Calculated lattice parameter a and Young's modulus of crystals of space group Im-3

Below are the lattice parameter a and Young's modulus of 7 crystals of space group Im-3. The values are results of SevenNet-0 calculations carried out with SevenNet.

| crystal | a (Å) | Young's modulus (GPa) |
|---|---|---|
| TiAl12 | 7.58 | 59 |
| TaAl12 | 7.60 | 67 |
| CoSb3 | 9.13 | 54 |
| FeSb3 | 9.14 | 55 |
| NiSb3 | 9.23 | 44 |
| RhSb3 | 9.38 | 58 |
| PdSb3 | 9.53 | 35 |

For most crystals in the table, a larger lattice parameter a corresponds to a lower Young's modulus. The trend is broken by RhSb3 and CoSb3. With 9.38 Å, RhSb3 has a larger lattice parameter a than CoSb3 with 9.13 Å, but the Young's modulus of RhSb3 (58 GPa) is higher than that of CoSb3 (54 GPa). The highest Young's modulus in the table is that of TaAl12, 67 GPa, and the lowest is that of PdSb3, 35 GPa.